### Longitudinal speed of sound and effective hole mass in a set of crystals of space group Immm

The table gives calculated longitudinal speed of sound and effective hole mass for 11 crystals of space group Immm. The calculations were done in the unnamed code at the PBEsol level.

```
crystal,longitudinal speed of sound (km/s),hole mass (mₑ)
Mg2SnSe3,4.595,0.205
Li9Bi2Sb,3.703,0.232
Li9BiSb2,4.059,0.252
Y2Se3,3.998,0.351
Sc2AlN3,10.083,0.405
Mg3Te2Se,4.632,0.485
SiGe2SnO8,7.950,1.327
Ti2GeSnO8,8.082,1.613
Hf2SiSnO8,6.736,1.619
Ti2SiGeO8,9.396,1.704
Mg2VO3,8.704,1.983
```

Looking at the effective hole mass, the two ends are Mg2VO3 (1.983 mₑ) and Mg2SnSe3 (0.205 mₑ). Most of the time, the crystals whose longitudinal speed of sound is higher are also the ones whose effective hole mass is larger. This does not hold for Sc2AlN3 and Hf2SiSnO8, though: the longitudinal speed of sound of Sc2AlN3 is higher (10.083 km/s compared with 6.736 km/s), yet its effective hole mass is smaller than that of Hf2SiSnO8 (0.405 mₑ compared with 1.619 mₑ). Mg2SnSe3 and Y2Se3 also break the pattern: Mg2SnSe3 has the higher longitudinal speed of sound (4.595 km/s against 3.998 km/s), yet its effective hole mass of 0.205 mₑ is smaller than the 0.351 mₑ of Y2Se3. On average, the effective hole mass is 1.649 mₑ for the 5 crystals that contain oxygen and 0.322 mₑ for the rest.

Calculations like these do not tell us whether all of these crystals can actually be made, and some of them exist only on paper.